Table of surface energy and mean nearest-neighbour distance for films with (11-20) faces

UPET calculations at the PET-OMAD-S+D3(BJ) level provide the surface energy and mean nearest-neighbour distance listed here for 16 films with (11-20) faces.

| crystal | crystal structure | film | surface energy (J/m²) | mean nearest-neighbour distance (Å) |
|---|---|---|---|---|
| Cd2PI(11-20) | P3m1 | 8.7 Å | 0.5 | 2.5513 |
| In5SbAs4(11-20) | R3m | 8.7 Å | 0.7 | 2.6316 |
| Ga4InSb5(11-20) | R3m | 8.8 Å | 0.7 | 2.6422 |
| Bi4Te3(11-20) | R-3m | 11.2 Å | 0.8 | 3.0122 |
| SrIn2P2(11-20) | P6_3/mmc | 8.2 Å | 1.1 | 2.5923 |
| Al3As2P(11-20) | P3m1 | 5.9 Å | 1.2 | 2.3820 |
| GaAlP2(11-20) | P3m1 | 9.6 Å | 1.2 | 2.3218 |
| AlGeP(11-20) | P3m1 | 7.8 Å | 1.3 | 2.3473 |
| AlB2P3(11-20) | P3m1 | 8.5 Å | 1.5 | 1.9925 |
| NaNbSe2(11-20) | P6_3/mmc | 7.0 Å | 1.5 | 2.5937 |
| Al2CS(11-20) | R3m | 5.2 Å | 1.7 | 1.9867 |
| InN(11-20) | wurtzite | 9.0 Å | 1.8 | 2.1087 |
| GaInN2(11-20) | P3m1 | 5.1 Å | 1.8 | 1.9358 |
| MgZnO2(11-20) | R-3m | 4.6 Å | 2.5 | 2.0445 |
| GaAlN2(11-20) | P3m1 | 4.8 Å | 2.6 | 1.8407 |
| Mg3ZnO4(11-20) | R-3m | 6.0 Å | 2.6 | 2.0017 |

The largest mean nearest-neighbour distance in the table belongs to Bi4Te3(11-20) (3.0122 Å), the smallest to GaAlN2(11-20) (1.8407 Å). Mean nearest-neighbour distance and surface energy tend to move in opposite directions here: a higher surface energy mostly comes with a smaller mean nearest-neighbour distance. Compared with Cd2PI(11-20), Bi4Te3(11-20) has the higher surface energy (0.8 J/m² against 0.5 J/m²), yet its mean nearest-neighbour distance, at 3.0122 Å against 2.5513 Å, is larger.